Below are 15 films that contain cobalt with their net spin moment per atom and mean nearest-neighbour distance. We computed them with PBE, using Quantum ESPRESSO 7.5.

\begin{tabular}{lrrrr}
\hline
crystal & crystal structure & film & net moment per atom (μB) & mean nearest-neighbour distance (Å) \\
\hline
FeCo(001) & Imma & 12.1 Å & 2.3 & 2.4292 \\
Fe2CoNi(100) & I4/mmm & 5.5 Å & 2.0 & 2.4746 \\
Co5Ru(001) & P2/m & 12.4 Å & 1.5 & 2.4772 \\
CoRh(111) & – & 9 Å, Co at the surface & 1.4 & 2.5359 \\
MnCoSi(100) & Pnma & 5.7 Å & 1.4 & 2.3009 \\
MnGaCo2(110) & Heusler & 6.1 Å & 1.2 & 2.4219 \\
AlCo2Ru2(001) & – & 7 Å, Co at the surface & 1.2 & 2.5343 \\
FeCo2Ni2Mo(001) & – & 12 Å, Mo at the surface & 1.0 & 2.4481 \\
CoRh2(001) & – & 12 Å, Co at the surface & 0.8 & 2.5785 \\
CoCuAg(0001) & – & 13 Å, Ag at the surface & 0.6 & 2.5201 \\
AlCo(10-10) & R-3m & 4.7 Å & 0.5 & 2.3864 \\
Cr5Co2(001) & – & 10 Å, Co at the surface & 0.4 & 2.4191 \\
SrCo2As2(101) & I4/mmm & 3.8 Å & 0.4 & 2.4505 \\
Ti5Al3Co2(110) & – & 10 Å, Co at the surface & 0.3 & 2.6142 \\
TiCo(110) & CsCl type & 12.7 Å & 0.2 & 2.5172 \\
\hline
\end{tabular}

The net spin moment per atom is largest for FeCo(001), with 2.3 μB, and smallest for TiCo(110), with 0.2 μB. Sorted by mean nearest-neighbour distance, the crystals show no clear pattern in net spin moment per atom.